A table of electron affinity, minimum direct gap, layer spacing and ionisation energy for sheets that contain tungsten

The table we put together listed the electron affinity, minimum direct gap, layer spacing and ionisation energy of 6 sheets that contain tungsten, all calculated with r2SCAN+rVV10 in the unnamed plane-wave code.

| crystal | form | electron affinity (eV) | minimum direct gap (eV) | layer spacing (Å) | ionisation energy (eV) |
|---|---|---|---|---|---|
| WTe2 | 4 layers | 3.8 | 1.1 | 7.121 | 4.82 |
| WMoTe4 | 3 layers | 3.8 | 1.1 | 7.267 | 4.98 |
| Ag2WSe4 | 2 layers | 4.1 | 1.5 | 5.220 | 5.37 |
| WMoSe4 | 2 layers | 3.9 | 1.5 | 6.576 | 5.31 |
| WS2 | turned 180°, S over S | 4.0 | 2.0 | 6.825 | 5.72 |
| ZnWO4 | 3 layers | 4.3 | 4.0 | 6.211 | 7.91 |

On the whole, minimum direct gap and ionisation energy moved together here. Where the minimum direct gap was larger, the ionisation energy was mostly higher.